Gap between filled and empty levels and maximum atomic spin moment of point defects in crystals that contain aluminium

I calculated the gap between filled and empty levels and maximum atomic spin moment of 10 point defects in crystals that contain aluminium with LDA in Quantum ESPRESSO 7.5, and the table below lists the results. Before these calculations I relaxed the structures with PBE.

| crystal | crystal structure | defect | gap between filled and empty levels (eV) | max. spin moment of an atom (μB) |
|---|---|---|---|---|
| Mn4Al11 | P-1 | Mo-doped, cell of 30 atoms | 0.00 | 1.25 |
| Al2O3 | R-3c | N-doped, cell of 40 atoms | 0.66 | 0.54 |
| YAl3Ga2N6 | Cm | Al vacancy (site 3 of 3), cell of 35 atoms | 0.02 | 0.47 |
| Al2GaInO6 | R3 | In vacancy, cell of 39 atoms | 0.00 | 0.42 |
| YScAl4N6 | Cm | 8.33% C | 0.02 | 0.38 |
| AlN | P6_3/mmc | C-doped, cell of 32 atoms | 0.00 | 0.26 |
| RbAlF4 | P4/mbm | Cd-doped, cell of 24 atoms | 0.14 | 0.19 |
| ScAl2Ga3N6 | P31m | 16.7% Pb | 0.00 | 0.14 |
| GaAlN2 | P3m1 | Ga interstitial, cell of 37 atoms | 0.07 | 0.05 |
| AlB2N3 | Cm | N vacancy (next to 1 B), cell of 29 atoms | 0.10 | 0.05 |

I see no clear relation between the maximum atomic spin moment and the gap between filled and empty levels in this table.